**The mean nearest-neighbour distance, density and band gap of crystals that contain tin from calculation**

All values in the table were calculated with PBE+D3(BJ) in Quantum ESPRESSO 7.5 and give the mean nearest-neighbour distance, density and band gap of 7 crystals that contain tin.

| crystal | structure | mean nearest-neighbour distance (Å) | density (g/cm³) | band gap (eV) |
|---|---|---|---|---|
| ZnSnN2 | R3m | 2.048 | 6.4 | 0.00 |
| AuSn4 | Ccce | 2.872 | 8.9 | 0.00 |
| SnPbI6 | R3 | 2.949 | 5.5 | 0.59 |
| Na2SnH6O6 | R-3 | 1.246 | 3.1 | 3.38 |
| Mg4SiSnO8 | F-43m | 1.877 | 4.2 | 3.18 |
| SnS2 | P4_2/nmc | 2.431 | 4.0 | 0.84 |
| SnS2 | rutile | 2.525 | 4.3 | 0.00 |

Crystals with a larger band gap tend to have a lower density. One exception is SnPbI6, whose band gap (0.59 eV) is larger than that of SnS2 (rutile) (0.00 eV) while its density (5.5 g/cm³) is higher than that of SnS2 (rutile) (4.3 g/cm³).